The table below gives elastic constant C11, formation energy and mean nearest-neighbour distance for 9 crystals that contain selenium, calculated with PBE using CP2K 2026.2.

```
crystal     structure  C11 (GPa)  formation energy (eV/atom)  mean nearest-neighbour distance (Å)
LiGaSe2         I-42d      51.40                     -0.9243                                 2.48
LiY3Se2S3       P-62m      53.65                     -1.5384                                 2.51
Ge2SeS           R-3m     120.13                     -0.2435                                 2.76
AgSe3           Im-3m     137.00                      0.0224                                 2.80
Y4As2Se3        P-6m2      96.62                     -1.4570                                 2.84
Ge2TeSe          R-3m     107.54                     -0.1598                                 2.90
CdPbTeSe          R3m      66.55                     -0.4769                                 3.02
CdPb2Te2Se      P-3m1      69.07                     -0.4232                                 3.10
Pb2TeSe          R-3m      75.79                     -0.4841                                 3.16
```

The highest elastic constant C11 here is that of AgSe3, 137.00 GPa, and the lowest is that of LiGaSe2, 51.40 GPa. Across the table, a higher elastic constant C11 tends to go with a higher formation energy. Y4As2Se3 and CdPbTeSe go against this tendency. Y4As2Se3 has the higher elastic constant C11 of the two (96.62 GPa against 66.55 GPa), yet its formation energy (-1.4570 eV/atom) is lower than that of CdPbTeSe (-0.4769 eV/atom).